## Results for sheets that contain platinum: mean nearest-neighbour distance and band gap

For 6 sheets that contain platinum I calculated the mean nearest-neighbour distance and band gap with WC, using GPAW, and the following table sets out the results.

```
crystal,mean nearest-neighbour distance (Å),band gap (eV)
PtSnS4,2.4168,1.19
HfPtS4,2.4338,0.81
ZrPtS4,2.4391,0.72
ZrPtSnSe6,2.5648,0.69
TiPtTe2Se2,2.5572,0.00
PtTeS,2.5204,0.00
```

On the whole, crystals with a larger band gap have a smaller mean nearest-neighbour distance, though the rule is not strict. Compare ZrPtSnSe6 and PtTeS. The band gap is 0.69 eV for ZrPtSnSe6 and 0.00 eV for PtTeS, the mean nearest-neighbour distance 2.5648 Å and 2.5204 Å. Here the crystal with the larger band gap has the larger mean nearest-neighbour distance, contrary to the trend.